**Notes on effective hole mass, band gap and effective electron mass of single layers**

The table below lists the effective hole mass, band gap and effective electron mass of 7 single layers, which I calculated with PBE in GPAW. I did not relax the structures with the method used for these numbers. They were relaxed with r2SCAN first.

| crystal | hole mass (mₑ) | band gap (eV) | electron mass (mₑ) |
|---|---|---|---|
| CdSnSe2 | 0.8 | 1.4 | 0.322 |
| CdSnS2 | 0.7 | 1.8 | 0.376 |
| VReS4 | 3.0 | 1.1 | 0.519 |
| ZrSn2Se5S | 0.3 | 0.4 | 0.522 |
| VReSe4 | 1.5 | 1.0 | 0.604 |
| ZrSn2SeS5 | 0.4 | 0.8 | 0.651 |
| VReTe4 | 1.2 | 0.6 | 0.800 |

As a rule in this table, a larger effective electron mass goes together with a smaller band gap. ZrSn2SeS5 and ZrSn2Se5S go against this. ZrSn2SeS5 has the larger effective electron mass of the two, 0.651 mₑ compared with 0.522 mₑ, but its band gap, 0.8 eV, is larger than the 0.4 eV of ZrSn2Se5S. Similar effective electron mass does not mean similar band gap here: VReS4 (0.519 mₑ, 1.1 eV) and ZrSn2Se5S (0.522 mₑ, 0.4 eV).